How crystals of space group R-3 compare in volume per atom and minimum direct gap

The table below lists the volume per atom and minimum direct gap of 9 crystals of space group R-3, all calculated with r2SCAN in VASP.

| crystal | volume per atom (Å³) | minimum direct gap (eV) |
|---|---|---|
| VAuO3 | 12.1 | 0.7 |
| LiAsCl6 | 22.6 | 1.7 |
| Li2MoGeO6 | 9.5 | 2.9 |
| Ba2SrWO6 | 15.9 | 3.4 |
| Li6WO6 | 9.8 | 3.7 |
| HfCdO3 | 13.1 | 3.7 |
| Ca3WO6 | 14.0 | 3.8 |
| La2AlInO6 | 12.5 | 5.0 |
| CsAsF6 | 16.7 | 6.6 |

CsAsF6 has the largest minimum direct gap in the table, 6.6 eV, while VAuO3 has the smallest, 0.7 eV. We find no obvious pattern linking the minimum direct gap to the volume per atom across the table.